### A comparison of ionisation energy, band gap and surface energy in films that contain oxygen

For each of 12 films that contain oxygen, the ionisation energy, band gap and surface energy given in the table were obtained from PBE calculations carried out with VASP 6.6.1.

\begin{tabular}{lrrrrr}
\hline
crystal & crystal structure & film & ionisation energy (eV) & band gap (eV) & surface energy (J/m²) \\
\hline
SiGeO4(100) & P-42\_1m & 4.4 Å & 7.857 & 3.669 & 0.2 \\
TaAlO4(110) & C2/m & 7.2 Å & 7.195 & 3.998 & 0.7 \\
LaTiTaO6(11-20) & P312 & 5.3 Å & 6.946 & 3.088 & 0.8 \\
HfO2(001) & I4\_1/amd & 10.6 Å & 5.907 & 3.602 & 1.2 \\
In2O3(10-11) & R-3c & 4.6 Å & 5.861 & 1.039 & 1.0 \\
ZrSO(100) & P4/nmm & 5.4 Å & 5.711 & 1.668 & 0.8 \\
ZrTiN2O(010) & Cc & 8.1 Å & 5.710 & 1.760 & 1.2 \\
Sr2ZnWO6(010) & P2\_1/c & 5.7 Å & 5.210 & 3.024 & 0.8 \\
Y2SeO2(11-20) & P-3m1 & 3.8 Å & 4.915 & 2.328 & 0.9 \\
LiO(11-20) & P6\_3/mmc & 6.3 Å & 4.350 & 2.257 & 0.8 \\
LaCuO2(11-20) & R-3m & 7.7 Å & 3.667 & 2.071 & 0.7 \\
SrHfCO(11-20) & R3m & 3.4 Å & 2.827 & 0.616 & 1.0 \\
\hline
\end{tabular}

Crystals with a larger band gap tend to have a higher ionisation energy as well, although the trend is not without exceptions. Y2SeO2(11-20) and In2O3(10-11) go against this tendency. Y2SeO2(11-20) has the larger band gap of the two (2.328 eV against 1.039 eV). Yet its ionisation energy is lower: 4.915 eV against 5.861 eV. Another departure is seen for LiO(11-20) relative to ZrSO(100), where a larger band gap of 2.257 eV, against 1.668 eV, is accompanied by an ionisation energy that is lower (4.350 eV as opposed to 5.711 eV for ZrSO(100)).